For 11 crystals that contain selenium I computed volume per atom and density at the PBEsol+SOC level in the unnamed code. The table gives the values. The mean atomic mass is given by the formula and was not part of the calculations.

| crystal | structure | mean atomic mass (u) | volume per atom (Å³) | density (g/cm³) |
|---|---|---|---|---|
| Li2Se | antifluorite | 31.0 | 17.51 | 2.936 |
| MgSe | zinc blende | 51.6 | 26.17 | 3.277 |
| CaSe | rock salt | 59.5 | 25.27 | 3.911 |
| MgSe | rock salt | 51.6 | 20.25 | 4.235 |
| BeSe | zinc blende | 44.0 | 16.86 | 4.332 |
| ZnSe | zinc blende | 72.2 | 22.34 | 5.364 |
| CdSe | zinc blende | 95.7 | 28.13 | 5.648 |
| CdSe | wurtzite | 95.7 | 28.13 | 5.649 |
| GeSe | rock salt | 75.8 | 21.45 | 5.868 |
| Bi2Se3 | R-3m | 131.0 | 28.38 | 7.664 |
| PtSe2 | CdI2 type | 117.7 | 19.85 | 9.843 |

The largest value of density in this set, 9.843 g/cm³, is that of PtSe2. The smallest, 2.936 g/cm³, is that of Li2Se. In most cases I see a higher density go along with a higher mean atomic mass.

This does not hold for CaSe and BeSe. Although CaSe has the higher mean atomic mass (59.5 u against 44.0 u), its density of 3.911 g/cm³ is lower than that of BeSe, 4.332 g/cm³. I find CaSe less dense than BeSe despite its heavier atoms. The volume per atom explains it: 25.27 Å³ against 16.86 Å³. Density is mean atomic mass over volume per atom, so the larger volume of CaSe more than offsets its heavier atoms.